Results for elastic constant C13, Poisson's ratio, density and elastic constant C44 of crystals that contain selenium

The table lists the elastic constant C13, Poisson's ratio, density and elastic constant C44 of 8 crystals that contain selenium, as calculated with PET-OMat-S in UPET 0.3.1.

```
crystal	C13 (GPa)	Poisson's ratio	density (g/cm³)	C44 (GPa)
FeCo3Se8 (R-3)	69.2	0.239	7.2	76.55
Co2SeS (P-6m2)	79.7	0.360	6.9	20.88
Cd3SeS2 (P-3m1)	45.4	0.291	6.1	33.42
InAg2BSe4 (I-4)	45.5	0.354	5.6	21.13
ZnCd3SeS3 (P3m1)	36.5	0.342	4.7	16.68
MgZn3Se4 (P-4m2)	42.4	0.303	4.6	31.52
ZnAlSbSe (R3m)	26.7	0.272	4.5	24.89
Mg5TeSe4 (I-4m2)	36.0	0.345	3.3	19.86
```

Crystals with a higher Poisson's ratio tend to have a lower elastic constant C44. One exception is given by Co2SeS, whose Poisson's ratio (0.360) is higher than that of ZnCd3SeS3 (0.342) while its elastic constant C44 (20.88 GPa) is higher than that of ZnCd3SeS3 (16.68 GPa). The lowest elastic constant C44 was calculated for ZnCd3SeS3 and the highest for FeCo3Se8, with values of 16.68 GPa and 76.55 GPa respectively.